# Net spin moment per atom and volume per atom of crystals of three elements

The table below collects the net spin moment per atom and volume per atom for 11 crystals of three elements, computed with PBE in VASP. Mean atomic mass is different: there is no calculation behind it, just the chemical formula.

```
crystal             mean atomic mass (u)  net moment per atom (μB)  volume per atom (Å³)
Nb9GaNi4 (I4/mcm)                   81.5                       0.0                  15.9
Co2TeO (C2/m)                       65.4                       0.0                  14.0
Co3AlB (Pm-3m)                      42.9                       0.2                  10.7
MgFePd (Imma)                       62.2                       0.9                  15.9
NiSn3Sb (P4_2/mnm)                 107.3                       0.0                  23.6
VAlSb (P3_112)                      66.6                       0.1                  17.1
PrTiO3 (R-3c)                       47.4                       0.5                  12.2
Ti4CoSn2 (I4/mcm)                   69.7                       0.0                  18.7
Gd3ZnC (Pm-3m)                     109.8                       4.5                  24.1
KCo3Sn3 (Pmmn)                      81.7                       0.3                  19.6
La8Al3Ni (P6_3mc)                  104.2                       0.0                  29.5
```

Nothing in the table has a volume per atom above that of La8Al3Ni, 29.5 Å³, or below that of Co3AlB, 10.7 Å³. On the whole, mean atomic mass and volume per atom go up together, in the sense that crystals whose mean atomic mass is higher mostly have a larger volume per atom. Not every pair fits. With 81.5 u, Nb9GaNi4 has a higher mean atomic mass than VAlSb (66.6 u), and still its volume per atom of 15.9 Å³ is smaller than that of VAlSb, 17.1 Å³. Averaging the volume per atom over the 3 crystals that contain nickel gives 23.0 Å³. Over the others it gives 16.5 Å³.